# Substitution energy and distance to the site's neighbours calculated for sulfur-doped crystals that contain bromine

For 13 sulfur-doped crystals that contain bromine, the substitution energy and distance to the site's neighbours were calculated with PET-OMat-S using UPET 0.3.1, and the results are collected in the table.

\begin{tabular}{lrrrr}
\hline
crystal & crystal structure & defect & substitution energy (eV) & mean distance to neighbours (Å) \\
\hline
LiBrO4 & – & S-doped, sheet, cell of 24 atoms & -6.3 & 1.487 \\
MoAsBr & – & S-doped, sheet, cell of 36 atoms & -1.1 & 2.375 \\
Zn2PBr & R3m & S-doped, +1\% biaxial strain in the (0001) plane, cell of 28 atoms & -0.6 & 2.380 \\
La3GaBr3 & Pm-3m & S-doped, cell of 28 atoms & -0.5 & 2.897 \\
LiCrPBr & P3m1 & S-doped, cell of 36 atoms & 0.0 & 2.576 \\
Na4PBr & R-3m & S-doped, cell of 24 atoms & 0.6 & 2.972 \\
AuBr & Fddd & S-doped, +2\% biaxial strain in the (110) plane, cell of 32 atoms & 1.0 & 2.243 \\
SrHBr & P4/nmm & S-doped, cell of 48 atoms & 1.1 & 3.141 \\
Na3BrO & Pm-3m & S-doped, cell of 40 atoms & 1.4 & 3.094 \\
Ca2CuBr2O2 & – & S-doped, sheet, cell of 28 atoms & 1.8 & 2.763 \\
Li2BrCl & Imma & S-doped, cell of 32 atoms & 2.2 & 2.471 \\
Cs2IBr & I4/mmm & S-doped, −0.8\% biaxial strain in the (001) plane, cell of 32 atoms & 2.7 & 3.761 \\
CsBr & I4/mmm & S-doped, −1.5\% biaxial strain in the (001) plane, cell of 32 atoms & 2.8 & 3.511 \\
\hline
\end{tabular}

- In this set, the distance to the site's neighbours was largest for S-doped Cs2IBr, with 3.761 Å, and smallest for S-doped LiBrO4, with 1.487 Å.
- Crystals with a larger distance to the site's neighbours mostly had a higher substitution energy as well.
- S-doped Na4PBr did not follow this tendency. Its distance to the site's neighbours was larger than that of S-doped Li2BrCl (2.972 Å against 2.471 Å), yet its substitution energy was lower, at 0.6 eV against 2.2 eV.
- A mean distance to the site's neighbours of 2.178 Å was found for the 3 crystals that contain lithium, and one of 2.914 Å for all others.